# Germanium interstitials: calculated maximum shift of a host atom and defect formation energy

The maximum shift of a host atom and defect formation energy given below for 9 germanium interstitials come from calculations with PBE in VASP 6.6.1.

```json
[
  {"crystal": "In2Ge2O7", "crystal structure": "C2/m", "defect": "Ge interstitial, cell of 34 atoms", "max. shift of a host atom (Å)": 0.8, "defect formation energy (eV)": 2.9},
  {"crystal": "BaSrZn2Ge2", "crystal structure": "P-6m2", "defect": "Ge interstitial, cell of 25 atoms", "max. shift of a host atom (Å)": 1.5, "defect formation energy (eV)": 1.2},
  {"crystal": "Si6Ge7Sn", "crystal structure": "R3m", "defect": "Ge interstitial, cell of 43 atoms", "max. shift of a host atom (Å)": 1.8, "defect formation energy (eV)": 2.5},
  {"crystal": "Ge3N4", "crystal structure": "P6_3/m", "defect": "Ge interstitial, cell of 29 atoms", "max. shift of a host atom (Å)": 0.1, "defect formation energy (eV)": 4.6},
  {"crystal": "Si3Ge3N8", "crystal structure": "P-6", "defect": "Ge interstitial, cell of 29 atoms", "max. shift of a host atom (Å)": 0.1, "defect formation energy (eV)": 5.3},
  {"crystal": "Si7Ge", "crystal structure": "P-4m2", "defect": "Ge interstitial, −3% biaxial strain in the (001) plane, cell of 33 atoms", "max. shift of a host atom (Å)": 1.4, "defect formation energy (eV)": 3.4},
  {"crystal": "Hf4Ni4Si3Ge", "crystal structure": "P-43m", "defect": "Ge interstitial, cell of 25 atoms", "max. shift of a host atom (Å)": 0.2, "defect formation energy (eV)": 3.3},
  {"crystal": "SiGe3O8", "crystal structure": "C2", "defect": "Ge interstitial, cell of 25 atoms", "max. shift of a host atom (Å)": 1.6, "defect formation energy (eV)": 1.9},
  {"crystal": "Ge", "crystal structure": "diamond", "defect": "Ge interstitial, cell of 33 atoms", "max. shift of a host atom (Å)": 0.1, "defect formation energy (eV)": 3.3}
]
```

The defect formation energy and the maximum shift of a host atom broadly move in opposite directions: a higher defect formation energy usually comes with a smaller maximum shift of a host atom. The Ge interstitial in Si6Ge7Sn and the Ge interstitial in BaSrZn2Ge2 run against this tendency. Although the defect formation energy of the Ge interstitial in Si6Ge7Sn is higher, 2.5 eV as against 1.2 eV, its maximum shift of a host atom (1.8 Å) is larger than that of the Ge interstitial in BaSrZn2Ge2 (1.5 Å). The defect energies refer to neutral defects, with atoms exchanged with the pure elements.